Here we look at 12 crystals that contain germanium. For each of them the table gives the elastic constant C33 and longitudinal speed of sound, calculated with PET-MAD-S 1.6 in UPET.

| crystal | structure | C33 (GPa) | longitudinal speed of sound (km/s) |
|---|---|---|---|
| Ge7Te6Se | R3 | 27.80 | 3.23 |
| GeTe | R3m | 31.73 | 3.26 |
| Ge5Pb3 | R3m | 67.88 | 2.75 |
| GeSn2Pb | R3m | 74.34 | 3.23 |
| BeGeAs2 | I-42d | 120.90 | 5.35 |
| Si9GeSn6 | R3m | 124.99 | 4.99 |
| GeSnS2 | P4/mmm | 137.90 | 4.51 |
| Si2GeSn | P31m | 153.04 | 5.34 |
| CuAg3Ge4P4S4 | R3m | 157.81 | 4.83 |
| Si3Ge4Sn2C | R3m | 164.39 | 4.86 |
| TiNbGeC | R3m | 220.29 | 6.06 |
| NbGe2 | I4/mmm | 358.17 | 6.18 |

Crystals with a higher elastic constant C33 tend to have a higher longitudinal speed of sound as well. An exception is CuAg3Ge4P4S4. Its elastic constant C33 (157.81 GPa) is higher than that of BeGeAs2 (120.90 GPa), while its longitudinal speed of sound (4.83 km/s) is lower than that of BeGeAs2 (5.35 km/s). The elastic constant C33 of NbGe2, 358.17 GPa, is the highest in the table, while that of Ge7Te6Se, 27.80 GPa, is the lowest.

It should be kept in mind that these calculations say nothing about whether every crystal here can be made. Some are known only as calculated structures.